Calculated elastic constant C33 and shear modulus for crystals that contain oxygen

We start from 12 crystals that contain oxygen. For each of them the table gives the elastic constant C33 and shear modulus, calculated at the SevenNet-0 level with SevenNet. Whether all of these crystals can be made is not something these calculations can show, and some of them exist only on paper.

\begin{tabular}{lrrr}
\hline
crystal & structure & C33 (GPa) & shear modulus (GPa) \\
\hline
K2NbVO6 & P4/mmm & 364.87 & 99.5 \\
SrCaHf2O6 & P4/mmm & 338.42 & 90.2 \\
Sr2HfTaO6 & P4/mmm & 308.74 & 71.4 \\
La2NiSiO6 & P4/mmm & 302.49 & 83.2 \\
Lu2ScAlO6 & R3 & 195.53 & 78.0 \\
LiTi2InO6 & R3 & 174.06 & 55.8 \\
CuO & wurtzite & 160.58 & 16.6 \\
La2LuY3O9 & P3m1 & 153.88 & 26.2 \\
SrCaCo2O4 & I4/mmm & 130.14 & 39.1 \\
ZnCdSiGeO6 & R3 & 127.90 & 44.6 \\
KLaCd2O4 & P4/mmm & 57.50 & 27.0 \\
Na2LiSbO4 & P-6m2 & 54.64 & 12.5 \\
\hline
\end{tabular}

The shear modulus is highest for K2NbVO6, at 99.5 GPa, and lowest for Na2LiSbO4, at 12.5 GPa. In most cases, the crystal with the higher shear modulus also has the higher elastic constant C33. Compare ZnCdSiGeO6 with CuO. Although ZnCdSiGeO6 has the higher shear modulus of the two (44.6 GPa against 16.6 GPa), its elastic constant C33 of 127.90 GPa is lower than the 160.58 GPa of CuO.